We calculated minimum direct gaps for 9 crystals that contain tin with G0W0@PBE, using VASP 6.6.1, and put the results in the table below. For the structures, we started from ones relaxed with PBEsol. The mean atomic mass follows directly from the chemical formula, so no calculation was needed for it.

| crystal | minimum direct gap (eV) | mean atomic mass (u) |
|---|---|---|
| SiGe2SnO8 (C2) | 5.5 | 35.00 |
| SnSiO4 (P-6m2) | 5.9 | 35.13 |
| ZrSnO4 (Pc) | 4.7 | 45.66 |
| MoSnPbO6 (P312) | 2.0 | 57.54 |
| SnS2 (I-42d) | 2.9 | 60.94 |
| Si3GeSn2 (I-4m2) | 0.8 | 65.72 |
| ZrSnPb2Se6 (Cm) | 1.6 | 109.82 |
| ZrPtSn (half-Heusler) | 2.2 | 135.00 |
| Cs2SnPbI6 (P4/mmm) | 1.1 | 135.31 |

Minimum direct gap and mean atomic mass mostly pull in opposite directions in this table. ZrPtSn and Si3GeSn2 don't follow the trend. The minimum direct gap of ZrPtSn is 2.2 eV, that of Si3GeSn2 0.8 eV, yet ZrPtSn has the higher mean atomic mass: 135.00 u against 65.72 u.